Point defects in crystals that contain aluminium and their calculated maximum gap near the Fermi level and maximum shift of a host atom

Using the unnamed code at the PBEsol level, the maximum gap near the Fermi level and maximum shift of a host atom were computed for 10 point defects in crystals that contain aluminium, and the table below reports them.

| crystal | crystal structure | defect | max. gap near the Fermi level (eV) | max. shift of a host atom (Å) |
|---|---|---|---|---|
| LiAl5O8 | Pmna | Al vacancy (site 3 of 3), cell of 27 atoms | 4.352 | 0.25 |
| Al5In2Sb6As | Cm | In interstitial, cell of 29 atoms | 0.545 | 0.38 |
| ScAlO3 | R3c | Al vacancy, cell of 39 atoms | 4.452 | 0.29 |
| AlIn5N6 | P3m1 | N vacancy (site 6 of 6), cell of 35 atoms | 0.290 | 0.17 |
| AlInP2 | P3m1 | In interstitial, cell of 37 atoms | 0.859 | 0.25 |
| AlGa2InO6 | Cm | O vacancy (next to 1 Al, 2 Ga and 1 In), cell of 29 atoms | 1.837 | 0.53 |
| Al2GaIn2P5 | R3m | In-on-Al antisite (site 1 of 2), cell of 30 atoms | 1.072 | 0.15 |
| AlPO4 | I-4 | Al-on-P antisite, −1% biaxial strain in the (001) plane, cell of 30 atoms | 5.227 | 0.28 |
| Sc2AlIn2N5 | R3m | Al-on-Sc antisite (site 2 of 2), cell of 40 atoms | 1.492 | 0.08 |
| Al2In2AsP3 | Cm | As vacancy, +0.5% biaxial strain in the (001) plane, cell of 31 atoms | 0.994 | 0.68 |

Within this set of crystals, the maximum gap near the Fermi level does not depend on the maximum shift of a host atom in any evident manner. Among all entries, the As vacancy in Al2In2AsP3 shows the largest maximum shift of a host atom and the Al-on-Sc antisite in Sc2AlIn2N5 the smallest maximum shift of a host atom, with values of 0.68 Å and 0.08 Å respectively.